## Crystals of space group Imm2 that contain sulfur, calculated mean nearest-neighbour distance and density

This page collects calculated mean nearest-neighbour distance and density for 12 crystals of space group Imm2 that contain sulfur. The calculations used AM05 in SIESTA 5.4.2. The mean atomic mass follows directly from each formula.

```
crystal     mean nearest-neighbour distance (Å)  mean atomic mass (u)  density (g/cm³)
SnPb2TeS2                                  2.96                 120.8            7.066
Hg2SnTeS2                                  2.77                 118.6            8.229
Hg3SeS2                                    2.55                 124.1            7.834
NbSbCS                                     2.36                  64.7            6.332
ZnHg4Se3S2                                 2.51                 116.9            7.287
Ga2S3                                      2.27                  47.1            3.572
Al2W2SO7                                   1.89                  47.1            7.052
Cd3SeS2                                    2.54                  80.1            5.154
Cd2SnTeS2                                  2.78                  89.2            6.243
Al2W2S5O3                                  2.08                  52.5            5.816
AlGaTeS2                                   2.36                  57.7            3.763
Al2W2S7O                                   2.17                  55.2            5.159
```

Where the density is higher, the mean atomic mass is usually higher too. An example against the trend: Al2W2SO7 has a density of 7.052 g/cm³, Cd3SeS2 one of 5.154 g/cm³. The mean atomic mass of Al2W2SO7 is 47.1 u, which is lower than 80.1 u for Cd3SeS2.

Cd3SeS2 is less dense than Al2W2SO7 despite its heavier atoms. This comes down to volume per atom. It is 25.79 Å³ for Cd3SeS2 and 11.10 Å³ for Al2W2SO7. Mass over volume per atom gives density, so nothing else is needed to explain it. Of all entries, Hg2SnTeS2 has the highest density, 8.229 g/cm³. Ga2S3 has the lowest one, 3.572 g/cm³. The 3 crystals that contain mercury have a mean density of 7.783 g/cm³. The others average 5.573 g/cm³.